Calculated mean nearest-neighbour distance and surface energy for films with (110) faces

For 14 films with (110) faces, the mean nearest-neighbour distance and surface energy were calculated with PET-MAD-S 1.6 using UPET 0.3.1, and the results are given below.

| crystal | crystal structure | film | mean nearest-neighbour distance (Å) | surface energy (J/m²) |
|---|---|---|---|---|
| TaC(110) | rock salt | 6.3 Å | 2.121 | 3.559 |
| W(110) | bcc | 13.5 Å | 2.696 | 3.511 |
| WMo6(110) | C2/m | 8.7 Å | 2.557 | 3.208 |
| WSi2(110) | I4/mmm | 4.5 Å | 2.523 | 2.324 |
| Pd(110) | fcc | 5.6 Å | 2.712 | 1.897 |
| HfTi3(110) | Pmmm | 4.9 Å | 2.698 | 1.860 |
| TiNbCN(110) | P4/mmm | 4.3 Å | 2.115 | 1.599 |
| Ag2O3(110) | Fdd2 | 16.2 Å | 1.990 | 1.575 |
| AlGaNi2(110) | Heusler | 8.1 Å | 2.438 | 1.435 |
| YScInN3(110) | I4mm | 9.3 Å | 2.248 | 1.040 |
| BeSnAs2(110) | I-42d | 7.9 Å | 2.331 | 0.843 |
| LaAu(110) | CsCl type | 5.3 Å | 3.021 | 0.777 |
| BaLi4P2(110) | I4_1/amd | 6.6 Å | 2.566 | 0.703 |
| LiIn(110) | CsCl type | 14.2 Å | 2.984 | 0.496 |

Of all entries, the mean nearest-neighbour distance of LaAu(110) was largest (3.021 Å), and that of Ag2O3(110) was smallest (1.990 Å). No clear relation between mean nearest-neighbour distance and surface energy was seen in this table. A similar mean nearest-neighbour distance did not mean a similar surface energy: W(110) and HfTi3(110) had 2.696 Å and 2.698 Å, yet 3.511 J/m² and 1.860 J/m².